# Table of distance to the site's neighbours and density of states near the Fermi level for point defects in crystals that contain ruthenium

For 20 point defects in crystals that contain ruthenium, the distance to the site's neighbours and density of states near the Fermi level were calculated with r2SCAN in the unnamed plane-wave code and are given in the table.

```
crystal      crystal structure                                                                defect  mean distance to neighbours (Å)  DOS within 0.4 eV of the Fermi level (states/eV per atom)
LuRuB4                    Pbam                                                               6.25% C                            1.740                                                       0.21
BaRuO3                  P6_3mc                                                               16.7% F                            2.182                                                       0.49
Ru2B3                 P6_3/mmc                                            Ag-doped, cell of 40 atoms                            2.279                                                       0.22
LaRu4P12                  Im-3                                            Ni-doped, cell of 34 atoms                            2.336                                                       0.13
ThRu2Ge2                I4/mmm                                            Si-doped, cell of 25 atoms                            2.419                                                       0.43
BaRu2As2                I4/mmm                                            Ga-doped, cell of 25 atoms                            2.450                                                       0.38
Al2NiRu                Heusler                                            Ga-doped, cell of 32 atoms                            2.532                                                       0.34
Al6Cu3IrRu4               Amm2                                                              8.33% Sn                            2.582                                                       0.46
AlRu                 CsCl type                                                              6.25% Sb                            2.612                                                       0.68
RuSi                 CsCl type                                            In-doped, cell of 32 atoms                            2.631                                                       0.14
CaRu4Sn6                 I-42m                                            Ga-doped, cell of 33 atoms                            2.636                                                       0.71
MnRu2Sb                Heusler                                            Fe-doped, cell of 32 atoms                            2.658                                                       0.49
PtRu5                    P-6m2  Co-doped, +1.5% biaxial strain in the (0001) plane, cell of 24 atoms                            2.688                                                       0.98
IrRuSi2                 P4/mmm                                            Ni-doped, cell of 32 atoms                            2.690                                                       0.54
NbRu3                   P4/mmm   Ni-doped, −1.6% biaxial strain in the (001) plane, cell of 32 atoms                            2.695                                                       1.00
RhRu5                     Pmm2                                                              12.5% Ag                            2.724                                                       0.87
ScRu                 CsCl type                                                              6.25% Zr                            2.754                                                       0.76
Ru                         hcp                                             Y-doped, cell of 36 atoms                            2.780                                                       0.83
Pt3Ru2                    R-3m                                            Pd-doped, cell of 35 atoms                            2.786                                                       1.02
Al12CuRu                  Amm2                                            Zn-doped, cell of 56 atoms                            2.833                                                       0.38
```

As a rule, a higher density of states near the Fermi level goes with a larger distance to the site's neighbours, though not in every case. An exception: BaRuO3 with 16.7% F, with density of states near the Fermi level 0.49 states/eV per atom, has a distance to the site's neighbours of 2.182 Å, while In-doped RuSi, with density of states near the Fermi level 0.14 states/eV per atom, has 2.631 Å. So BaRuO3 with 16.7% F has the higher density of states near the Fermi level, but its distance to the site's neighbours is smaller.